Calculations with PBE in VASP give the formation energy, elastic constant C11, transverse speed of sound and mean nearest-neighbour distance of 14 crystals of three elements, collected in the table.

```
crystal          structure  formation energy (eV/atom)  C11 (GPa)  transverse speed of sound (km/s)  mean nearest-neighbour distance (Å)
LiRu2W             Heusler                      −0.048      342.3                               2.7                                2.615
AlInO3            P6_3/mmc                      −2.269      281.0                               4.0                                1.958
Y4PN3                Pm-3m                      −1.432      261.5                               4.3                                2.567
AlNiCu2               P3m1                      −0.116      195.7                               2.8                                2.505
Al3AsN2               P3m1                      −0.711      174.2                               3.6                                1.997
SrAgN             P4_2/mmc                      −0.235      170.6                               2.4                                2.277
Lu2CdS4             spinel                      −1.674       88.9                               2.1                                2.606
GaAlSb2               P3m1                      −0.151       87.2                               2.4                                2.691
BaCd2As2             P-3m1                      −0.652       85.5                               2.1                                2.894
AlInBi2               P3m1                       0.061       57.5                               1.6                                2.835
RbLiS             P6_3/mmc                      −1.146       55.5                               2.6                                2.793
Na2CdSi              F-43m                       0.035       50.2                               2.0                                3.018
RbHgCl3   cubic perovskite                      −1.147       45.9                               1.5                                2.903
Rb2SeBr6             Fm-3m                      −1.023       14.6                               1.1                                2.880
```

In most cases, the transverse speed of sound is higher where the elastic constant C11 is higher. The trend does not hold for Lu2CdS4 and RbLiS. Although the elastic constant C11 of Lu2CdS4 is higher (88.9 GPa versus 55.5 GPa), its transverse speed of sound, 2.1 km/s, is lower than that of RbLiS, 2.6 km/s. The highest elastic constant C11 belongs to LiRu2W (342.3 GPa), the lowest to Rb2SeBr6 (14.6 GPa). For the 3 crystals that contain rubidium, the elastic constant C11 averages 38.7 GPa, compared with 163.1 GPa for the rest.